The following table holds calculated values of the minimum direct gap, mean nearest-neighbour distance and electron affinity for 6 films with (101) faces. The calculations were done with r2SCAN+D3(BJ) in the unnamed plane-wave code.

| crystal | crystal structure | film | minimum direct gap (eV) | mean nearest-neighbour distance (Å) | electron affinity (eV) |
|---|---|---|---|---|---|
| BeO(101) | P4_2/mnm | 4.6 Å | 6.00 | 1.52 | 1.5 |
| SiO2(101) | rutile | 9.0 Å | 4.94 | 1.68 | 2.3 |
| ZrO2(101) | P4_2/nmc | 5.9 Å | 4.46 | 2.09 | 2.8 |
| Zr5S2O8(101) | – | 15 Å, S at the surface | 2.58 | 2.16 | 4.8 |
| Zr5Se2O8(101) | – | 15 Å, Se at the surface | 1.64 | 2.18 | 4.6 |
| SnO2(101) | rutile | 10.8 Å | 1.34 | 2.02 | 6.2 |

A tendency can be seen for the electron affinity to be smaller where the minimum direct gap is larger. This does not hold for Zr5S2O8(101) and Zr5Se2O8(101). The minimum direct gap of Zr5S2O8(101) is larger (2.58 eV against 1.64 eV), but its electron affinity is larger, at 4.8 eV against 4.6 eV. The electron affinity is largest for SnO2(101) (6.2 eV) and smallest for BeO(101) (1.5 eV).